Each row holds one of 8 crystals of three elements, together with its band gap and effective hole mass. The values come from PBEsol+D3 calculations run in GPAW 26.7.0. The geometries come from an earlier relaxation with r2SCAN+D3(BJ).

| crystal | band gap (eV) | hole mass (mₑ) |
|---|---|---|
| Hg2ICl (I4mm) | 1.74 | 0.77 |
| BiTeBr (Pnma) | 1.12 | 1.49 |
| Al4Se3S (P3m1) | 1.11 | 0.49 |
| ZnSiSe3 (R-3) | 0.75 | 0.39 |
| CdPbTe2 (R3m) | 0.53 | 0.40 |
| Te2H16C11 (P-1) | 0.39 | 1.19 |
| Bi3SbTe6 (Cm) | 0.34 | 0.13 |
| GeSn2Se6 (P-31m) | 0.30 | 0.38 |

A larger effective hole mass usually goes with a larger band gap in this table, with some exceptions. Against this tendency, Te2H16C11 has a larger effective hole mass than Al4Se3S (1.19 mₑ against 0.49 mₑ) but a smaller band gap (0.39 eV against 1.11 eV). At the top end of the band gap range stands Hg2ICl with 1.74 eV. The bottom end is GeSn2Se6 with 0.30 eV.